The table below covers 10 point defects in crystals that contain selenium. For each one it gives the outward shift of the neighbours and density of states near the Fermi level as I computed them with GFN1-xTB in tblite.

| crystal | crystal structure | defect | mean outward shift of neighbours (Å) | DOS within 0.4 eV of the Fermi level (states/eV per atom) |
|---|---|---|---|---|
| PtSe2 | CdI2 type | Pt vacancy, −1.5% biaxial strain in the (0001) plane, cell of 26 atoms | 0.231 | 0.44 |
| NbMo3Se3S5 | P3m1 | Se-on-S antisite (site 3 of 5), cell of 36 atoms | 0.045 | 0.32 |
| Zr2CuSe4 | spinel | Zr vacancy, cell of 27 atoms | 0.022 | 0.41 |
| Nb5Se4 | I4/m | Nb vacancy (12-fold site), cell of 26 atoms | −0.040 | 1.39 |
| Pt3TeSe4S | Cm | S-on-Se antisite (site 2 of 4), cell of 27 atoms | −0.059 | 0.19 |
| TaW3SeS7 | P3m1 | S vacancy (site 5 of 7), cell of 35 atoms | −0.097 | 0.28 |
| TaMo3Se8 | – | Se vacancy (site 4 of 4), sheet, cell of 35 atoms | −0.107 | 0.43 |
| NbW2Se3S3 | – | W vacancy (site 2 of 2), sheet, cell of 26 atoms | −0.118 | 0.54 |
| TaMo3Se2S6 | Imm2 | Se vacancy, cell of 23 atoms | −0.140 | 0.37 |
| TaWMo2Se8 | P3m1 | Se vacancy (site 8 of 8), cell of 35 atoms | −0.201 | 0.32 |

In this set, the outward shift of the neighbours and the density of states near the Fermi level don't seem to be connected in any obvious way. The Nb vacancy in Nb5Se4 has the highest density of states near the Fermi level in the table at 1.39 states/eV per atom, and the S-on-Se antisite in Pt3TeSe4S has the lowest density of states near the Fermi level at 0.19 states/eV per atom.